We calculated mean nearest-neighbour distance, density of states near the Fermi level and formation energy for 11 crystals of three elements with PBE+D3(BJ). VASP was used for all runs. The results are listed below.

| crystal | mean nearest-neighbour distance (Å) | DOS within 0.2 eV of the Fermi level (states/eV per atom) | formation energy (eV/atom) |
|---|---|---|---|
| Na2CdPb (F-43m) | 3.1690 | 0.18 | -0.173 |
| Sn3Te4Se2 (P3m1) | 2.9405 | 0.53 | -0.190 |
| Sn2TeSe3 (P3m1) | 2.8673 | 0.51 | -0.147 |
| ZrTiTe4 (P2/m) | 2.7922 | 0.38 | -0.779 |
| Hf3Te4Se2 (P3m1) | 2.7786 | 0.25 | -0.983 |
| MoPI (P6_3mc) | 2.5479 | 0.25 | -0.143 |
| Nb2SeS3 (P3m1) | 2.4856 | 0.88 | -1.094 |
| Ge3Se2S4 (P-3m1) | 2.4571 | 0.14 | -0.264 |
| NbSbCl8 (C2/m) | 2.4138 | 0.28 | -0.994 |
| CdSn3O4 (Amm2) | 2.1923 | 0.06 | -1.215 |
| MgCuO2 (P4mm) | 1.9955 | 0.18 | -1.421 |

Where the formation energy is higher, the mean nearest-neighbour distance is mostly larger too. Compare MoPI with Sn3Te4Se2. The formation energy is -0.143 eV/atom for MoPI and -0.190 eV/atom for Sn3Te4Se2. The mean nearest-neighbour distance is 2.5479 Å for MoPI and 2.9405 Å for Sn3Te4Se2, so MoPI has the smaller mean nearest-neighbour distance despite its higher formation energy. The mean nearest-neighbour distance ranges from 1.9955 Å for MgCuO2 to 3.1690 Å for Na2CdPb.